The table below lists the estimated Vickers hardness, volume per atom, Debye temperature and Poisson's ratio of 10 crystals of space group Cm that contain phosphorus, all calculated at the SevenNet-0 level with SevenNet 0.13.0.

| crystal | estimated Vickers hardness (GPa) | volume per atom (Å³) | elastic Debye temperature (K) | Poisson's ratio |
|---|---|---|---|---|
| Al4As3P | 6 | 22.785 | 389.54 | 0.294 |
| GaIn5As5P | 3 | 27.967 | 214.75 | 0.312 |
| AlGaInP3 | 5 | 22.500 | 341.12 | 0.313 |
| Al5Ga3SbP7 | 5 | 21.722 | 369.20 | 0.320 |
| Ga5Sb2AsP2 | 3 | 24.478 | 241.82 | 0.321 |
| Ga4InSb4P | 3 | 29.187 | 195.09 | 0.327 |
| AlGa4P5 | 4 | 20.878 | 336.64 | 0.329 |
| Al4BP5 | 6 | 18.799 | 492.09 | 0.332 |
| AlIn3BP5 | 4 | 21.538 | 301.01 | 0.337 |
| Al3GaIn2P3N3 | 4 | 17.124 | 343.35 | 0.342 |

- No crystal in the table exceeds Al3GaIn2P3N3 in Poisson's ratio (0.342), and none falls below Al4As3P (0.294).
- On the whole, crystals with a larger volume per atom have a lower Poisson's ratio, though the tendency is not without exceptions.
- Compare Ga4InSb4P with Al4As3P. With 29.187 Å³ against 22.785 Å³, Ga4InSb4P has a larger volume per atom, yet its Poisson's ratio of 0.327 is higher than the 0.294 of Al4As3P.
- The tendency is also broken by Ga5Sb2AsP2 and AlGaInP3. Of the two, Ga5Sb2AsP2 has the larger volume per atom, 24.478 Å³ as against 22.500 Å³, while its Poisson's ratio (0.321) is nonetheless higher than that of AlGaInP3 (0.313).
- Those crystals that contain arsenic, 3 in number, average 0.309 in Poisson's ratio, whereas the rest average 0.329.

Calculations of this kind do not reveal whether all of these crystals can actually be made, and some of them exist only on paper.